Computed volume per atom, formation energy and net spin moment per atom for crystals that contain cobalt

This memo covers 15 crystals that contain cobalt. Their volume per atom, formation energy and net spin moment per atom come from PBE+U calculations run in VASP and are given in the table that follows.

```
crystal                volume per atom (Å³)  formation energy (eV/atom)  net moment per atom (μB)
Eu5Co2C6 (R-3m)                        17.6                        0.57                      2.81
GdCoNi8Si2 (I4_1/amd)                  12.3                       -0.44                      0.51
Co3Ni9O16 (P-4m2)                      10.1                       -1.16                      0.11
ZnCo4O7 (C2/c)                         12.5                       -1.29                      0.00
CoAgSn2O6 (C222)                       20.2                       -1.35                      0.00
CaCo3Ir4O12 (Im-3)                     10.9                       -1.38                      0.25
CdFeCoO4 (Imma)                        11.5                       -1.47                      0.00
Na2Co2O3F2 (C2)                        14.8                       -1.87                      0.00
K4CoGe2O7 (P-1)                        19.0                       -1.96                      0.21
Ca2Co3O5 (C2/m)                        12.0                       -1.99                      0.00
MnCo3P4O16 (Pm)                        11.7                       -2.17                      0.00
BaV3CoO10 (P-1)                        14.0                       -2.33                      0.00
KCo2F5 (Imma)                          15.2                       -2.47                      0.00
Ba2VCoO6 (P-3m1)                       13.8                       -2.54                      0.00
HfZnCoO4 (P4_322)                      12.0                       -2.57                      0.00
```

No clear trend links volume per atom to formation energy in this set of crystals. The largest volume per atom in the table belongs to CoAgSn2O6, and the smallest volume per atom belongs to Co3Ni9O16.